Crystals of three elements, calculated elastic constant C13, minimum direct gap and Debye temperature

For 9 crystals of three elements, elastic constant C13, minimum direct gap and Debye temperature were calculated with r2SCAN using the unnamed code. The results are listed below.

| crystal | structure | C13 (GPa) | minimum direct gap (eV) | elastic Debye temperature (K) |
|---|---|---|---|---|
| ZnSiP2 | I-42d | 67.89 | 1.555 | 519.1 |
| GeSnO4 | P-42_1m | 161.33 | 1.848 | 635.7 |
| LiCoO2 | R-3m | 68.11 | 1.956 | 740.2 |
| ZnAl2Te4 | P-42m | 26.64 | 2.009 | 229.9 |
| Zn6Se5S | R3 | 37.80 | 2.018 | 288.5 |
| Zn4SeS3 | P3m1 | 42.57 | 2.170 | 334.6 |
| GaBO3 | R-3c | 112.56 | 5.036 | 785.0 |
| ScAlO3 | R3c | 98.48 | 5.384 | 803.9 |
| LiAlO2 | P4_12_12 | 72.23 | 5.498 | 691.8 |

Values of elastic constant C13 range from 26.64 GPa for ZnAl2Te4 to 161.33 GPa for GeSnO4. In most pairs of crystals, the one with the higher elastic constant C13 also has the higher Debye temperature. The tendency does not hold for GeSnO4 and LiCoO2. With elastic constant C13 values of 161.33 GPa and 68.11 GPa, the Debye temperature of GeSnO4 is lower: 635.7 K against 740.2 K. Of the crystals, 5 contain oxygen. Their elastic constant C13 averages 102.54 GPa, against 43.73 GPa for the remainder.